# Substitution energy, distance to the site's neighbours and maximum gap near the Fermi level of gallium-doped crystals: calculated values

Calculations with PBEsol in VASP gave the substitution energy, distance to the site's neighbours and maximum gap near the Fermi level of 10 gallium-doped crystals, which the table reports.

```
crystal    crystal structure                      defect  substitution energy (eV)  mean distance to neighbours (Å)  max. gap near the Fermi level (eV)
Al2AsP                   R3m  Ga-doped, cell of 28 atoms                      0.35                           2.4073                                 1.3
AlCuTe2                I-42d  Ga-doped, cell of 32 atoms                      0.23                           2.6436                                 0.9
HfSn3O8                 Pmmm  Ga-doped, cell of 24 atoms                      1.76                           2.0133                                 1.8
Ge2SiN4                   Cc  Ga-doped, cell of 28 atoms                      0.79                           1.8893                                 2.5
MgZnO2                  P3m1  Ga-doped, cell of 32 atoms                     -0.02                           1.8971                                 1.3
HfSnO4                  Cmmm  Ga-doped, cell of 24 atoms                      7.43                           2.0166                                 2.4
SrTiO3      cubic perovskite  Ga-doped, cell of 35 atoms                      5.65                           1.9680                                 2.2
Si3GeO8                 Cmmm  Ga-doped, cell of 24 atoms                      4.43                           1.9272                                 3.6
BeO                 P4_2/mnm  Ga-doped, cell of 32 atoms                      6.06                           1.9686                                 4.6
Sr2HfTiO6               I4/m  Ga-doped, cell of 40 atoms                      5.94                           1.9824                                 2.8
```

Crystals with a higher substitution energy tend to have a larger maximum gap near the Fermi level. Compared with Ga-doped Si3GeO8, Ga-doped HfSnO4 has a higher substitution energy (7.43 eV against 4.43 eV) but a maximum gap near the Fermi level that is smaller (2.4 eV against 3.6 eV). This pair runs against the tendency.

For the 7 crystals that contain oxygen, the mean substitution energy is 4.46 eV. The remaining entries average 0.46 eV. The substitution energy is highest for Ga-doped HfSnO4, at 7.43 eV, and lowest for Ga-doped MgZnO2, at -0.02 eV. The energies listed are for neutral defects, taking the pure elements as the source and sink of atoms.